## Results for crystals of space group P4/mmm: density of states near the Fermi level and mean nearest-neighbour distance

For 13 crystals of space group P4/mmm, the density of states near the Fermi level and mean nearest-neighbour distance were calculated with PBEsol using VASP 6.6.1, and the results are gathered in the following table. These results say nothing about whether each crystal can be made in practice, and some of the structures considered are purely hypothetical.

<table>
<tr><th>crystal</th><th>DOS within 0.2 eV of the Fermi level (states/eV per atom)</th><th>mean nearest-neighbour distance (Å)</th></tr>
<tr><td>FeCo7</td><td>1.11</td><td>2.45</td></tr>
<tr><td>Fe5Co3Pt2</td><td>0.79</td><td>2.48</td></tr>
<tr><td>LaMnAg2</td><td>0.73</td><td>2.87</td></tr>
<tr><td>HfRuN2</td><td>0.72</td><td>2.19</td></tr>
<tr><td>Ti4CuAg</td><td>0.63</td><td>2.74</td></tr>
<tr><td>Sr5AlHg4</td><td>0.62</td><td>3.39</td></tr>
<tr><td>ZrHfCo4Si4</td><td>0.51</td><td>2.34</td></tr>
<tr><td>ZrVPd2Si4</td><td>0.51</td><td>2.60</td></tr>
<tr><td>AgSe3</td><td>0.43</td><td>2.59</td></tr>
<tr><td>HfTiPC</td><td>0.38</td><td>2.34</td></tr>
<tr><td>ZnAg2Pt</td><td>0.33</td><td>2.72</td></tr>
<tr><td>NaLaTa2O6</td><td>0.27</td><td>2.15</td></tr>
<tr><td>Cd2Pb2TeSe2S</td><td>0.18</td><td>2.87</td></tr>
</table>

- Of all the crystals listed, Sr5AlHg4 shows the largest mean nearest-neighbour distance (3.39 Å), while the smallest mean nearest-neighbour distance belongs to NaLaTa2O6 (2.15 Å).
- No clear relation between the mean nearest-neighbour distance and the density of states near the Fermi level emerges from these results.
- Although the mean nearest-neighbour distance of HfRuN2 (2.19 Å) is almost identical to that of NaLaTa2O6 (2.15 Å), the two differ markedly in density of states near the Fermi level, with 0.72 states/eV per atom against 0.27 states/eV per atom.